The table below lists mean nearest-neighbour distance and density for 12 crystals of space group P3m1 that contain nitrogen. These are calculated values, obtained with WC using Quantum ESPRESSO. The mean atomic mass column comes from the chemical formula alone, not from the calculations.

```
crystal,mean nearest-neighbour distance (Å),density (g/cm³),mean atomic mass (u)
ZrWN,2.16,11.6,96.4
Ta2V2CN,2.07,11.2,81.6
GaInN2,2.00,6.6,53.1
ScAlInN3,2.17,5.9,38.1
InAlN2,1.95,5.5,42.5
AlGa2InAs2N2,2.15,5.4,57.4
AlGaSbN,2.11,5.4,58.1
ZnSiN2,1.78,4.8,30.4
MgGeN2,1.88,4.3,31.2
ScBN2,1.69,3.5,20.9
AlBN2,1.64,3.3,16.5
AlBPN,1.77,3.0,20.7
```

- ZrWN has the highest density, at 11.6 g/cm³, while AlBPN has the lowest, at 3.0 g/cm³.
- The mean atomic mass and the density broadly move together here. A higher mean atomic mass usually means a higher density, though not in every case.
- The trend does not hold everywhere. AlGa2InAs2N2 has a higher mean atomic mass than ScAlInN3 (57.4 u vs. 38.1 u), and still its density (5.4 g/cm³) is lower than that of ScAlInN3 (5.9 g/cm³).
- The atoms of AlGa2InAs2N2 are heavier than those of ScAlInN3, yet AlGa2InAs2N2 is the less dense of the two. The reason is that they take up more room: the volume per atom is 17.7 Å³ for AlGa2InAs2N2 against 10.7 Å³ for ScAlInN3. Since density is mean atomic mass over volume per atom, the extra volume outweighs the extra mass.
- GaInN2 and AlGaSbN break the pattern as well. Although AlGaSbN has the higher mean atomic mass (58.1 u, compared with 53.1 u for GaInN2), its density of 5.4 g/cm³ is lower than the 6.6 g/cm³ of GaInN2.
- Although AlGaSbN has the heavier atoms, it is less dense than GaInN2. This comes down to volume. Each atom in AlGaSbN occupies 18.0 Å³, compared with 13.4 Å³ in GaInN2, and the larger volume more than offsets the higher mass.
- The 3 crystals that contain boron have a mean density of 3.3 g/cm³, while the rest average 6.7 g/cm³.